For 9 crystals that contain gold, we calculated the elastic constant C11, volume per atom and Poisson's ratio with PET-OMat-S, using UPET 0.3.1. The results are collected in the table below.

| crystal | structure | C11 (GPa) | volume per atom (Å³) | Poisson's ratio |
|---|---|---|---|---|
| ScAuSn | half-Heusler | 121.0 | 23.00 | 0.3014 |
| In4NiAu | P4/mmm | 95.0 | 22.35 | 0.3051 |
| ScAlAu | P6_3mc | 205.7 | 18.55 | 0.2882 |
| TiAu | CsCl type | 136.7 | 17.48 | 0.4173 |
| InNiAu2 | P4/mmm | 154.7 | 16.88 | 0.3952 |
| LiAu2 | CdI2 type | 140.2 | 16.49 | 0.4086 |
| GaCoAgAu | P4mm | 137.1 | 15.25 | 0.3849 |
| SmAuO3 | cubic perovskite | 251.2 | 14.07 | 0.4430 |
| Ni3Au | Cu3Au type | 241.2 | 12.55 | 0.3371 |

A larger volume per atom is mostly accompanied by a lower elastic constant C11 in this set, though not in every case. Compared with GaCoAgAu, ScAlAu has a larger volume per atom (18.55 Å³ versus 15.25 Å³) but an elastic constant C11 that is higher (205.7 GPa versus 137.1 GPa), contrary to the general tendency.